This table holds calculated values, not measured ones: the band gap, volume per atom and formation energy of 15 crystals that contain tellurium, obtained with r2SCAN in the unnamed code.

```
crystal             band gap (eV)  volume per atom (Å³)  formation energy (eV/atom)
K3NaTeSeO8 (P3m1)             3.6                  16.6                     -1.5182
KInTe2 (I4/mcm)               1.4                  35.2                     -0.8930
Zn3CdTe2Se2 (Fmm2)            1.2                  27.1                     -0.6662
Cd4TeS3 (P-43m)               1.1                  27.6                     -0.7289
Mg6Te5Se (C2/m)               1.1                  25.3                     -1.0524
Zn4Cd2TeSe2S3 (Cm)            0.9                  23.9                     -0.7742
BeCd5Te4Se2 (P3m1)            0.7                  31.0                     -0.5617
AlInTe2 (I4/mcm)              0.2                  31.3                     -0.4683
CaZn5Te6 (P-31m)              0.0                  25.2                     -0.4459
Pd4TeSe7 (R3)                 0.0                  20.8                     -0.2821
Li3TlTe3 (Pm-3m)              0.0                  30.9                     -0.6076
Co2NiTe4 (spinel)             0.0                  21.0                     -0.1883
Zr6TeSe5 (P-62m)              0.0                  20.7                     -1.3526
GeSb2Te2Se2 (Imm2)            0.0                  30.3                     -0.0802
AuPd2Te6 (P-31m)              0.0                  25.3                     -0.2386
```

As far as this table goes, the volume per atom does not follow the formation energy in any recognisable way.